Listed here are 12 crystals that contain barium together with their mean nearest-neighbour distance and Poisson's ratio. The calculations used SevenNet-0 as implemented in SevenNet.

```json
[
  {"crystal": "CsBaH3", "structure": "cubic perovskite", "mean nearest-neighbour distance (Å)": 2.7633, "Poisson's ratio": 0.2074},
  {"crystal": "Ba2Pd4BiAs3", "structure": "I4mm", "mean nearest-neighbour distance (Å)": 2.7463, "Poisson's ratio": 0.3620},
  {"crystal": "BaF2", "structure": "fluorite", "mean nearest-neighbour distance (Å)": 2.7169, "Poisson's ratio": 0.3150},
  {"crystal": "BaCo2AsP", "structure": "I4mm", "mean nearest-neighbour distance (Å)": 2.4586, "Poisson's ratio": 0.3367},
  {"crystal": "Ba3HfO5", "structure": "I4/mcm", "mean nearest-neighbour distance (Å)": 2.3184, "Poisson's ratio": 0.3019},
  {"crystal": "Ba2Zr3PbO9", "structure": "P4/mmm", "mean nearest-neighbour distance (Å)": 2.2894, "Poisson's ratio": 0.2809},
  {"crystal": "Ba4Sn3PbO12", "structure": "Im-3m", "mean nearest-neighbour distance (Å)": 2.2715, "Poisson's ratio": 0.2474},
  {"crystal": "Ba3ZrNb2O9", "structure": "Cmmm", "mean nearest-neighbour distance (Å)": 2.2448, "Poisson's ratio": 0.2947},
  {"crystal": "BaNaNb2O6", "structure": "P4/mmm", "mean nearest-neighbour distance (Å)": 2.2096, "Poisson's ratio": 0.2874},
  {"crystal": "BaNaHfNbO6", "structure": "F-43m", "mean nearest-neighbour distance (Å)": 2.2069, "Poisson's ratio": 0.2930},
  {"crystal": "BaSrRu2O6", "structure": "Fm-3m", "mean nearest-neighbour distance (Å)": 2.1793, "Poisson's ratio": 0.3346},
  {"crystal": "Ba3Al2SnO8", "structure": "Cm", "mean nearest-neighbour distance (Å)": 2.0548, "Poisson's ratio": 0.2089}
]
```

Of all entries, Ba2Pd4BiAs3 has the highest Poisson's ratio (0.3620) and CsBaH3 the lowest (0.2074). Mean nearest-neighbour distance does not follow Poisson's ratio in any clear way here. Similar Poisson's ratios (0.2074 for CsBaH3, 0.2089 for Ba3Al2SnO8) do not bring similar mean nearest-neighbour distances here: 2.7633 Å against 2.0548 Å.